Crystals that contain aluminium and their formation energy, volume per atom, minimum optical phonon frequency and density

For 12 crystals that contain aluminium, the table gives the formation energy, volume per atom, minimum optical phonon frequency and density. These values come from calculations with PET-MAD-S 1.6, carried out in UPET 0.3.1.

```
crystal,structure,formation energy (eV/atom),volume per atom (Å³),min. optical phonon at Γ (cm⁻¹),density (g/cm³)
AlTl4AgH8,Cmmm,0.359,17.556,-381.95,6.489
Al3In3Sb5N,P3m1,0.007,28.818,-209.78,5.033
Al2GaBr9,P-3m1,-0.894,32.128,-108.77,3.630
AlBSbN,P3m1,-0.085,14.982,-79.72,4.809
AlInSbN,Cm,-0.261,20.099,30.63,5.733
AlGaAu,R-3m,-0.352,18.527,46.46,8.774
Al5As2P3,R3m,-0.682,21.456,61.62,2.923
ScAl2GaN4,P3m1,-1.413,11.621,97.48,4.013
YSc4Al2InN8,Cm,-1.513,13.918,109.42,4.098
AlBSbN,Pmm2,0.005,14.623,120.48,4.927
ScAl2GaN4,R-3m,-1.312,9.248,129.32,5.043
Al2GaH9,P-3m1,0.090,9.975,204.44,1.842
```

The highest minimum optical phonon frequency in the table belongs to Al2GaH9, at 204.44 cm⁻¹, and the lowest to AlTl4AgH8, at -381.95 cm⁻¹. If we compare the minimum optical phonon frequency with the volume per atom, the one generally rises as the other falls, though not in every case.

Al5As2P3 does not fit this tendency: its minimum optical phonon frequency is higher than that of AlTl4AgH8 (61.62 cm⁻¹ against -381.95 cm⁻¹), yet its volume per atom is larger (21.456 Å³ against 17.556 Å³). AlGaAu and AlBSbN (P3m1) also fail to follow the pattern. The values 46.46 cm⁻¹ and -79.72 cm⁻¹ give AlGaAu the higher minimum optical phonon frequency, but AlGaAu reaches a volume per atom of 18.527 Å³, which is larger than the 14.982 Å³ of AlBSbN (P3m1).

In this table, a negative phonon frequency should be read as an imaginary frequency, and an imaginary frequency tells us that the structure is not stable in this form.